Consider 6 films that contain arsenic. For each of them, band gap, ionisation energy and electron affinity were calculated with RPBE+D3, using VASP, and the results are collected in the table. All geometries come from an earlier relaxation with PBE.

| crystal | crystal structure | film | band gap (eV) | ionisation energy (eV) | electron affinity (eV) |
|---|---|---|---|---|---|
| K4BeAsP(11-20) | R3m | 5.7 Å | 0.45 | 1.9 | 1.452 |
| Ga2SbAs(110) | – | 9 Å, As at the surface | 0.61 | 4.7 | 4.040 |
| Al3In3Sb2AsP3(10-10) | P31m | 6.3 Å | 0.62 | 5.0 | 4.423 |
| AlIn2As2P(010) | Cm | 8.4 Å | 1.33 | 5.1 | 3.795 |
| Al3AsP2(11-20) | P3m1 | 7.9 Å | 1.35 | 5.5 | 4.189 |
| AlInAsP(11-20) | R3m | 8.2 Å | 1.41 | 5.2 | 3.820 |

At the top of the range stands AlInAsP(11-20), with a band gap of 1.41 eV. At the bottom stands K4BeAsP(11-20), with 0.45 eV. As a rule, though not without exceptions, a higher ionisation energy goes together with a larger band gap in this table. Compare Al3AsP2(11-20) with AlInAsP(11-20). With 5.5 eV against 5.2 eV, Al3AsP2(11-20) has the higher ionisation energy, and still its band gap is smaller: 1.35 eV against 1.41 eV. For Al3In3Sb2AsP3(10-10) the ionisation energy is 5.0 eV, for AlIn2As2P(010) it is 5.1 eV, nearly equal. Their band gap, however, is 0.62 eV and 1.33 eV respectively.